For 11 crystals of three elements, the elastic constant C13, elastic constant C11, Young's modulus and longitudinal speed of sound were calculated with PBE using the unnamed code. The results are given below.

| crystal | structure | C13 (GPa) | C11 (GPa) | Young's modulus (GPa) | longitudinal speed of sound (km/s) |
|---|---|---|---|---|---|
| CdPbS2 | R-3m | 45.8 | 91.7 | 63.07 | 3.7 |
| Zn6TeSe5 | P3m1 | 29.3 | 89.3 | 66.10 | 4.1 |
| KYS2 | R-3m | 22.3 | 90.7 | 68.74 | 5.1 |
| LuGaO3 | R3c | 73.6 | 279.8 | 165.04 | 5.2 |
| SrLiN | P4_2/mmc | 29.4 | 109.6 | 72.13 | 5.3 |
| Ga3AsP2 | P3m1 | 31.2 | 142.0 | 116.54 | 5.5 |
| AlInP2 | P3m1 | 35.4 | 122.5 | 94.39 | 5.8 |
| ZrNiP2 | P4/nmm | 109.5 | 257.3 | 203.51 | 6.6 |
| Zr3Si3N8 | P-6 | 81.5 | 194.3 | 102.87 | 6.9 |
| YAlO3 | R32 | 111.7 | 302.5 | 192.72 | 7.6 |
| YAl2N3 | P-3m1 | 80.2 | 371.7 | 289.59 | 8.5 |

Crystals with a higher Young's modulus tend to have a higher elastic constant C11. Zn6TeSe5 and CdPbS2 run against this tendency: Zn6TeSe5 has the higher Young's modulus (66.10 GPa against 63.07 GPa), yet its elastic constant C11 is lower (89.3 GPa against 91.7 GPa). YAl2N3 shows the highest Young's modulus, 289.59 GPa, while CdPbS2 shows the lowest Young's modulus, 63.07 GPa.